**Minimum optical phonon frequency and band gap for a set of crystals that contain arsenic**

This table gives calculated values of the minimum optical phonon frequency and band gap for 9 crystals that contain arsenic. All values come from PBEsol calculations run in the unnamed code.

| crystal | min. optical phonon at Γ (cm⁻¹) | band gap (eV) |
|---|---|---|
| Al2InAsN4 (P-42m) | 61.12 | 0.00 |
| Ga2In2Sb3As (Pmm2) | 37.74 | 0.00 |
| AlGa2SbAs2 (Imm2) | 59.21 | 0.40 |
| Al2CuAsSe2 (I-4m2) | 60.36 | 0.68 |
| Al3In2As3P2 (R3m) | 39.31 | 0.83 |
| MgBeSi2As4 (I-4) | 84.64 | 1.05 |
| Al3InAs4 (Pmm2) | 58.54 | 1.18 |
| Ga4AsP3 (Amm2) | 65.69 | 1.26 |
| Al2In2AsP3 (Amm2) | 52.65 | 1.28 |

AlGa2SbAs2 (minimum optical phonon frequency 59.21 cm⁻¹, band gap 0.40 eV) and Al3InAs4 (minimum optical phonon frequency 58.54 cm⁻¹, band gap 1.18 eV) show that two crystals with nearly equal minimum optical phonon frequency can differ clearly in band gap. No clear connection between the minimum optical phonon frequency and the band gap can be seen in this table. Averaged over the 3 crystals that contain phosphorus, the band gap comes to 1.12 eV. The other crystals average 0.55 eV.

As a rule, PBEsol gives band gaps smaller than those found in measurements.